The longitudinal speed of sound, mean nearest-neighbour distance and transverse speed of sound in this table come from PBEsol calculations in VASP and cover 6 crystals of space group R3m.

| crystal | longitudinal speed of sound (km/s) | mean nearest-neighbour distance (Å) | transverse speed of sound (km/s) |
|---|---|---|---|
| B12AsP | 11.822 | 1.772 | 7.59 |
| AlInCdO4 | 5.910 | 1.997 | 2.53 |
| ZnS | 5.438 | 2.320 | 2.84 |
| NbAg3Te3Se | 2.615 | 2.598 | 1.43 |
| Cd5Te4Se | 3.305 | 2.757 | 1.55 |
| SnPbTeSe | 3.466 | 3.047 | 1.99 |

As a rule, the larger the mean nearest-neighbour distance, the lower the longitudinal speed of sound, although the trend is not strict. SnPbTeSe does not fit the trend. Compared with NbAg3Te3Se, its mean nearest-neighbour distance is larger (3.047 Å against 2.598 Å), while its longitudinal speed of sound is higher (3.466 km/s against 2.615 km/s). The largest mean nearest-neighbour distance in the table belongs to SnPbTeSe (3.047 Å), the smallest to B12AsP (1.772 Å).